Distance to the site's neighbours and maximum gap near the Fermi level of point defects in crystals that contain silicon

Here you find 7 point defects in crystals that contain silicon, each with its distance to the site's neighbours and maximum gap near the Fermi level. These numbers come from GFN1-xTB calculations run in tblite.

```
crystal,crystal structure,defect,mean distance to neighbours (Å),max. gap near the Fermi level (eV)
Si7Ge8Sn,Cm,"Al-doped, cell of 32 atoms",2.4901,0.3
Si5SnC6,R3,"N-doped, cell of 48 atoms",1.9447,2.7
SiC3,P3m1,"As-doped, cell of 36 atoms",1.9967,0.8
Si4SnC5,P3m1,"Ga-doped, cell of 30 atoms",2.1098,1.9
SiGe,Pm,16.7% Sb,2.6523,0.3
SiC,P6_3mc,"N-doped, −1.6% biaxial strain in the (0001) plane, cell of 32 atoms",1.9057,2.0
Si7SnC8,F-43m,12.5% As,2.3008,0.5
```

Looking at the distance to the site's neighbours column, the values range from 1.9057 Å for N-doped SiC up to 2.6523 Å for SiGe with 16.7% Sb. The maximum gap near the Fermi level and the distance to the site's neighbours tend to move in opposite directions: where the maximum gap near the Fermi level is larger, the distance to the site's neighbours is usually smaller. An exception: N-doped Si5SnC6 has a maximum gap near the Fermi level of 2.7 eV and N-doped SiC one of 2.0 eV, so the maximum gap near the Fermi level of N-doped Si5SnC6 is larger. Even so, the distance to the site's neighbours of N-doped Si5SnC6 (1.9447 Å) is larger than that of N-doped SiC (1.9057 Å).